# Calculated volume per atom, formation energy, density of states near the Fermi level and density of crystals that contain indium

The table below lists the volume per atom, formation energy, density of states near the Fermi level and density of 8 crystals that contain indium, as calculated with PBE+D3(BJ) in VASP 6.6.1.

| crystal | structure | volume per atom (Å³) | formation energy (eV/atom) | DOS within 0.2 eV of the Fermi level (states/eV per atom) | density (g/cm³) |
|---|---|---|---|---|---|
| In2CdGeO6 | P-6m2 | 13.385 | −1.3544 | 0.088 | 6.335 |
| InCuCl2F2 | P4mm | 16.900 | −1.2769 | 0.225 | 4.704 |
| GaInAsN | R3m | 19.109 | −0.0925 | 0.102 | 5.941 |
| VInTe4 | P-6m2 | 26.874 | −0.0729 | 0.732 | 6.963 |
| InAgNF | P3m1 | 18.085 | −0.0043 | 0.480 | 5.869 |
| ScIn2SbP2 | P-6m2 | 28.884 | 0.0350 | 0.361 | 4.391 |
| In2AgBi2 | I4mm | 25.886 | 0.0496 | 0.527 | 9.693 |
| InPN2 | P3m1 | 13.854 | 0.2742 | 0.217 | 5.208 |

The highest density of states near the Fermi level in the table is found for VInTe4 (0.732 states/eV per atom), the lowest for In2CdGeO6 (0.088 states/eV per atom). As a rule, the crystals with the larger volume per atom are also those with the higher density of states near the Fermi level. GaInAsN and InCuCl2F2 run against this tendency. Although GaInAsN has the larger volume per atom (19.109 Å³, compared with 16.900 Å³ for InCuCl2F2), its density of states near the Fermi level of 0.102 states/eV per atom is lower than the 0.225 states/eV per atom of InCuCl2F2.